**Results for crystals that contain tin: formation energy and mean nearest-neighbour distance**

We calculate formation energy and mean nearest-neighbour distance for 10 crystals that contain tin with PET-OMat-S, running UPET, and list the results below. The column of mean atomic mass comes from the chemical formula alone.

| crystal | mean atomic mass (u) | formation energy (eV/atom) | mean nearest-neighbour distance (Å) |
|---|---|---|---|
| Si8GeSnC10 (C222) | 26.8 | -0.0575 | 1.9175 |
| Ni3Sn (P6_3/mmc) | 73.7 | -0.1775 | 2.5654 |
| Zn3SnSe4 (P4/mmm) | 78.8 | -0.3693 | 2.6528 |
| Ni5AuSn2 (Amm2) | 91.0 | -0.1106 | 2.5983 |
| Sn6TeSe2S3 (P2/m) | 91.2 | -0.3737 | 2.9680 |
| Sn3C (P-4m2) | 92.0 | 0.5851 | 2.4681 |
| GaCu2Ag4Sn (Amm2) | 93.4 | 0.0379 | 2.8030 |
| LiHgSnSb2 (P-4m2) | 114.0 | -0.0793 | 2.9567 |
| CuAgAu2Sn2 (Cmcm) | 133.8 | -0.1011 | 2.7501 |
| AuSn2Sb (P-3m1) | 139.0 | -0.0270 | 2.9830 |

AuSn2Sb has the largest mean nearest-neighbour distance in the table, at 2.9830 Å, and Si8GeSnC10 the smallest, at 1.9175 Å. The mean nearest-neighbour distance and the mean atomic mass tend to rise together here: a larger mean nearest-neighbour distance usually comes with a higher mean atomic mass. Not every pair follows the pattern. For Zn3SnSe4 and Sn3C, the mean nearest-neighbour distances are 2.6528 Å and 2.4681 Å, so Zn3SnSe4 has the larger mean nearest-neighbour distance, yet the mean atomic masses are 78.8 u and 92.0 u, and the mean atomic mass of Zn3SnSe4 is the lower one. Likewise, the comparison of Sn6TeSe2S3 with CuAgAu2Sn2 runs against the tendency. Sn6TeSe2S3 has the larger mean nearest-neighbour distance, 2.9680 Å compared with 2.7501 Å, but its mean atomic mass of 91.2 u is lower than the 133.8 u we compute for CuAgAu2Sn2.